For 7 crystals of space group P-6m2 that contain gold, I calculated the transverse speed of sound, volume per atom, bulk modulus and formation energy with PET-OMAD-S in UPET. The results are in the table below.

| crystal | transverse speed of sound (km/s) | volume per atom (Å³) | bulk modulus (GPa) | formation energy (eV/atom) |
|---|---|---|---|---|
| Mg2AlGaAu4 | 1.9 | 17.700 | 102.97 | -0.4853 |
| Cu3AuSn4 | 1.9 | 19.259 | 84.69 | -0.1063 |
| InAu2Sn | 1.4 | 22.059 | 85.50 | -0.2192 |
| In2Ag3Au3 | 1.3 | 17.785 | 111.56 | -0.1036 |
| Au2SnBi | 1.3 | 23.860 | 84.05 | -0.1155 |
| InCuAu2 | 1.2 | 17.032 | 118.62 | 0.0358 |
| InAg3Au3Sn | 1.2 | 18.066 | 106.27 | -0.0811 |

At 118.62 GPa, the bulk modulus of InCuAu2 is the highest in the table. That of Au2SnBi, at 84.05 GPa, is the lowest. The bulk modulus and the volume per atom tend to move in opposite directions: crystals with a higher bulk modulus mostly show a smaller volume per atom.

An exception can be seen in InAu2Sn, whose bulk modulus (85.50 GPa) is higher than that of Cu3AuSn4 (84.69 GPa), while its volume per atom (22.059 Å³) is larger than that of Cu3AuSn4 (19.259 Å³). For Cu3AuSn4 and Au2SnBi, the bulk modulus hardly differs (84.69 GPa against 84.05 GPa), while the volume per atom differs clearly (19.259 Å³ against 23.860 Å³). Taking separately the 4 crystals that contain tin, I find a mean bulk modulus of 90.13 GPa, compared with 111.05 GPa for the other crystals.